### Results for crystals that contain cobalt: net spin moment per atom and volume per atom

Below are the net spin moment per atom and volume per atom of 10 crystals that contain cobalt. All values come from PBEsol calculations run in VASP 6.6.1.

| crystal | structure | net moment per atom (μB) | volume per atom (Å³) |
|---|---|---|---|
| Ti2CoCu | P4/mmm | 0.092 | 13.30 |
| Co2NCl | P3m1 | 0.315 | 12.27 |
| MnFeCo2P2 | Pmn2_1 | 0.817 | 10.66 |
| CoNi2Pt | P2/m | 0.840 | 11.76 |
| CoPd | Pmmn | 1.056 | 12.68 |
| Co2NiPd | P2_1/m | 1.091 | 11.56 |
| Al4Co15 | P4/mmm | 1.094 | 11.21 |
| Co2Pd | I4/mmm | 1.229 | 11.90 |
| Fe3Co3Si2 | R3m | 1.303 | 10.65 |
| FeCo2Ni | P3m1 | 1.542 | 10.53 |

Across the table, FeCo2Ni is at the top end of the net spin moment per atom range with 1.542 μB, and Ti2CoCu is at the bottom end with 0.092 μB. Crystals with a larger net spin moment per atom tend to have a smaller volume per atom, though not without exception. One exception is Co2Pd compared with MnFeCo2P2. Its net spin moment per atom of 1.229 μB exceeds the 0.817 μB of MnFeCo2P2, while its volume per atom of 11.90 Å³ is larger than the 10.66 Å³ of MnFeCo2P2.